## Computed mean nearest-neighbour distance and density for crystals that contain sulfur

Below are 12 crystals that contain sulfur. The mean nearest-neighbour distance and density in the table come from MS2 calculations run in GPAW. The calculations do not produce the mean atomic mass. It is taken from the formula.

```
crystal      structure  mean nearest-neighbour distance (Å)  mean atomic mass (u)  density (g/cm³)
Sn3TeSeS          P3m1                                 2.93                  99.1            6.097
PbSnS2            R-3m                                 2.91                  97.5            6.437
CdPbS2           P-4m2                                 2.63                  95.9            5.310
Ag2S      antifluorite                                 2.67                  82.6            7.048
AgS        zinc blende                                 2.45                  70.0            5.138
In2CdS4         spinel                                 2.56                  67.2            4.835
TiPbSO2         P4/mmm                                 2.23                  63.8            6.917
CdZnS2           P-4m2                                 2.40                  60.5            4.507
Li2YScS4          C2/m                                 2.61                  34.5            3.013
ZnSO4              I-4                                 1.56                  26.9            2.994
BeSO4              I-4                                 1.50                  17.5            2.480
Li4SO           P4/mmm                                 2.19                  12.6            1.806
```

There is a tendency for the mean nearest-neighbour distance to be larger where the mean atomic mass is higher. AgS and Li2YScS4 go against this: the mean atomic mass of AgS is higher (70.0 u against 34.5 u), yet its mean nearest-neighbour distance is smaller (2.45 Å against 2.61 Å).